This step of the workflow collects the maximum shift of a host atom and defect formation energy of 8 sulfur interstitials, each calculated with rVV10 using the unnamed plane-wave code.

```
crystal     crystal structure                            defect  max. shift of a host atom (Å)  defect formation energy (eV)
Hf4TaTe4S6              P-3m1  S interstitial, cell of 46 atoms                            0.4                          2.48
TiNb2PtS8                P3m1  S interstitial, cell of 37 atoms                            0.5                          1.41
Ge3SnSe2S2                 Pm  S interstitial, cell of 33 atoms                            0.7                          0.80
Sb6Te4Se4S                 Cm  S interstitial, cell of 31 atoms                            0.9                          1.01
GaNiS2Br2                Pmm2  S interstitial, cell of 25 atoms                            1.2                          0.73
TaWSe2S2                 P3m1  S interstitial, cell of 25 atoms                            1.3                          1.61
Mo2SBr2                  Cmcm  S interstitial, cell of 31 atoms                            1.6                          0.87
TaWSe3S                  P3m1  S interstitial, cell of 25 atoms                            1.8                          1.84
```

- Looking at the defect formation energy column, the S interstitial in Hf4TaTe4S6 comes out on top with 2.48 eV and the S interstitial in GaNiS2Br2 at the bottom with 0.73 eV.
- There is no clear connection here between the maximum shift of a host atom and the defect formation energy.
- Taken together, the 3 crystals in the table that contain tantalum have a mean defect formation energy of 1.98 eV. For the other crystals, the mean is 0.96 eV.

Each defect is treated as neutral, and its energy is taken with the pure elements as the source and destination of the exchanged atoms.